Log entry: densities of crystals that contain hydrogen

The numbers in this table are calculated, not measured: densities for 18 crystals that contain hydrogen, from PBEsol runs in the unnamed code. The column for mean atomic mass is just taken from the formula, no calculation involved.

| crystal | structure | density (g/cm³) | mean atomic mass (u) |
|---|---|---|---|
| H18C8N4O5 | C2 | 1.42 | 7.15 |
| NaHI | P4/nmm | 4.00 | 50.30 |
| LuH2 | fluorite | 9.64 | 59.00 |
| BaH2 | P6_3/mmc | 4.79 | 46.45 |
| MgH2 | fluorite | 1.65 | 8.77 |
| SrGaSnH | P3m1 | 5.41 | 69.27 |
| Ti2HC | R-3m | 4.65 | 27.19 |
| H2CI2 | Fmm2 | 4.13 | 53.57 |
| Lu2MgH6 | P-3m1 | 7.58 | 42.25 |
| HCl | rock salt | 2.76 | 18.23 |
| Mg4H7F | Imm2 | 1.67 | 10.27 |
| Ta2H | P-4m2 | 15.87 | 120.97 |
| Na2HF4 | P2/m | 2.21 | 17.57 |
| VH2 | fluorite | 4.85 | 17.65 |
| HCl | I4mm | 1.49 | 18.23 |
| NaH | rock salt | 1.45 | 12.00 |
| GdHO2 | P2_1/m | 6.97 | 47.56 |
| CsBH4 | F-43m | 2.60 | 24.63 |

Mean atomic mass and density tend to go up together here: where the mean atomic mass is higher, the density is mostly higher as well. Compare NaHI with VH2: mean atomic mass is 50.30 u and 17.65 u, density is 4.00 g/cm³ and 4.85 g/cm³. So NaHI has the higher mean atomic mass but the lower density. NaHI ends up less dense than VH2 even with heavier atoms. This is down to volume per atom, which is 20.9 Å³ for NaHI and 6.0 Å³ for VH2. Of all crystals in the table, Ta2H has the highest density (15.87 g/cm³) and H18C8N4O5 the lowest density (1.42 g/cm³).